Ionisation energy, electron affinity and minimum direct gap of films with (11-20) faces

The following table gathers the ionisation energy, electron affinity and minimum direct gap of 13 films with (11-20) faces. All values come from calculations with LDA, carried out in CP2K 2026.2. All crystal structures had first been relaxed with PBE, and the calculations were then carried out on those structures.

| crystal | crystal structure | film | ionisation energy (eV) | electron affinity (eV) | minimum direct gap (eV) |
|---|---|---|---|---|---|
| ScGaN2(11-20) | P3m1 | 6.8 Å | 4.8 | 2.84 | 1.96 |
| Si3Ge2Sn(11-20) | P3m1 | 4.1 Å, H-capped | 5.0 | 2.92 | 2.06 |
| ScAlO3(11-20) | R3c | 5.1 Å | 6.8 | 3.06 | 3.73 |
| SiGe(11-20) | P3m1 | 6.0 Å, H-capped | 4.6 | 3.10 | 1.49 |
| CdPbTeSe(11-20) | R3m | 4.4 Å | 5.4 | 3.49 | 2.06 |
| SiSn(11-20) | P3m1 | 6.4 Å, H-capped | 4.8 | 3.56 | 1.38 |
| SnPb4Se5(11-20) | R-3m | 4.4 Å | 5.0 | 3.71 | 1.32 |
| Ge(11-20) | R-3 | 12.5 Å, H-capped | 4.0 | 3.79 | 0.48 |
| MgZnO2(11-20) | R3m | 6.5 Å | 5.9 | 4.01 | 1.98 |
| Cd3TeSe2(11-20) | P3m1 | 6.7 Å | 5.7 | 4.32 | 1.36 |
| ZnHg4S5(11-20) | R3m | 4.2 Å | 5.9 | 4.45 | 1.43 |
| SiPbC2(11-20) | P3m1 | 3.4 Å | 5.2 | 4.46 | 0.74 |
| In5As4N(11-20) | R3m | 6.3 Å | 5.0 | 4.61 | 0.58 |

Of the crystals in the table, ScAlO3(11-20) has the largest minimum direct gap, 3.73 eV, and Ge(11-20) the smallest, 0.48 eV. In most cases, a crystal with a larger electron affinity has a smaller minimum direct gap, though this should be read as a tendency rather than a strict rule. MgZnO2(11-20) is one case that doesn't fit. Its electron affinity of 4.01 eV is larger than the 3.56 eV of SiSn(11-20). Its minimum direct gap of 1.98 eV is larger than the 1.38 eV of SiSn(11-20). Compare ScAlO3(11-20) with SiGe(11-20): their electron affinity is almost the same, 3.06 eV against 3.10 eV, while their minimum direct gap stands well apart, 3.73 eV against 1.49 eV.